**Computed density and volume per atom of crystals of space group P3m1 that contain nitrogen**

We calculated density and volume per atom for 11 crystals of space group P3m1 that contain nitrogen. The method was r2SCAN+D3(BJ). The program was GPAW 26.7.0. The results are listed below. The column of mean atomic mass comes from the chemical formula alone.

```
crystal     density (g/cm³)  mean atomic mass (u)  volume per atom (Å³)
Ga3AlN4                 5.4                    37                  11.3
Ga3InN4                 6.3                    48                  12.5
MgSnN2                  5.1                    43                  13.8
InB5PN5                 3.6                    22                  10.4
MgSiN2                  3.1                    20                  10.7
AlB5PN5                 2.5                    15                  10.1
MgGeN2                  4.4                    31                  11.8
AlGa2N3                 5.2                    35                  11.2
InB5P3N3                4.2                    25                  10.1
Al2In2SbN3              5.7                    56                  16.4
AlGa2P2N                3.9                    40                  17.1
```

The mean atomic masses mostly follow the volumes per atom. A crystal with a larger volume per atom usually has a higher mean atomic mass. MgSiN2 and InB5P3N3 are one exception to this. The volume per atom of MgSiN2 is larger (10.7 Å³ against 10.1 Å³). Its mean atomic mass is lower (20 u against 25 u). The series MgSiN2 10.7 Å³, MgGeN2 11.8 Å³, MgSnN2 13.8 Å³ replaces one element by the next one down its group. Each step raises the volume per atom. The 3 crystals that contain boron have a mean volume per atom of 10.2 Å³. The others have a mean of 13.1 Å³.